## Density of states near the Fermi level and defect formation energy across a set of point defects in crystals that contain nickel

Each row of the table is one of 14 point defects in crystals that contain nickel. The columns hold density of states near the Fermi level and defect formation energy. These were obtained from calculations with PBE in Quantum ESPRESSO.

```
crystal     crystal structure                                                                      defect  DOS within 0.4 eV of the Fermi level (states/eV per atom)  defect formation energy (eV)
NiSbTe4                  P2/m                                         Sb-on-Ni antisite, cell of 24 atoms                                                        0.6                          0.70
NiSi2                fluorite                                         Ni-on-Si antisite, cell of 24 atoms                                                        0.3                         -0.76
Co2NiS4                spinel                                         Co-on-Ni antisite, cell of 28 atoms                                                        0.6                          0.22
VNiSi            half-Heusler                                            V interstitial, cell of 25 atoms                                                        1.1                          0.40
NiPdGe                 P4/nmm                                                Ni vacancy, cell of 23 atoms                                                        0.2                          0.90
CoNi3Si8                 Cmmm                                  Ni vacancy (site 2 of 2), cell of 23 atoms                                                        0.3                          2.41
AlGaNi2               Heusler                                                Ga vacancy, cell of 31 atoms                                                        0.5                          1.73
Al4Ni2AgRu               R-3m                                         Ru-on-Ni antisite, cell of 32 atoms                                                        0.3                         -0.26
AlNiCu                   P3m1                                         Al-on-Ni antisite, cell of 27 atoms                                                        0.5                         -0.47
NiSb2                    Pnnm                                           Sb interstitial, cell of 25 atoms                                                        0.5                          2.58
Zn3Ni2Si                Fd-3m                                            N interstitial, cell of 25 atoms                                                        0.4                          2.18
Ni                        fcc                                            O interstitial, cell of 28 atoms                                                        1.5                          0.85
SrNi2As2               I4/mmm  As interstitial, +1.2% biaxial strain in the (001) plane, cell of 26 atoms                                                        0.6                          2.36
Al2NiCu                P4/mmm                                         Cu-on-Ni antisite, cell of 32 atoms                                                        0.2                          1.02
```

For the Sb interstitial in NiSb2, the defect formation energy is 2.58 eV. No other crystal in the table reaches this value. At the other end, the Ni-on-Si antisite in NiSi2 has the lowest defect formation energy, -0.76 eV. In this table, the density of states near the Fermi level and the defect formation energy show no clear relation. All defects are treated as neutral. The defect energies assume that atoms are exchanged with the pure elements.